For 6 crystals that contain oxygen, the volume per atom, net spin moment per atom and density were computed at the HSE06 level with the unnamed code. The results are collected in the table.

```
crystal,structure,volume per atom (Å³),net moment per atom (μB),density (g/cm³)
AmO2,fluorite,12.94,1.667,11.768
ErWO4,Cmmm,12.85,0.333,8.943
Ba2CeRuO6,Fm-3m,14.73,0.200,6.899
Ba2LaRuO6,R-3,15.52,0.300,6.533
Ba2ScRuO6,Fm-3m,13.34,0.300,6.431
ScVB2O6,R-3,9.48,0.200,3.741
```

Of all entries, the volume per atom is largest for Ba2LaRuO6 (15.52 Å³) and smallest for ScVB2O6 (9.48 Å³). Within this set of crystals, the volume per atom shows no evident dependence on the net spin moment per atom. The mean volume per atom amounts to 14.53 Å³ among the 3 crystals that contain ruthenium and to 11.76 Å³ among the rest.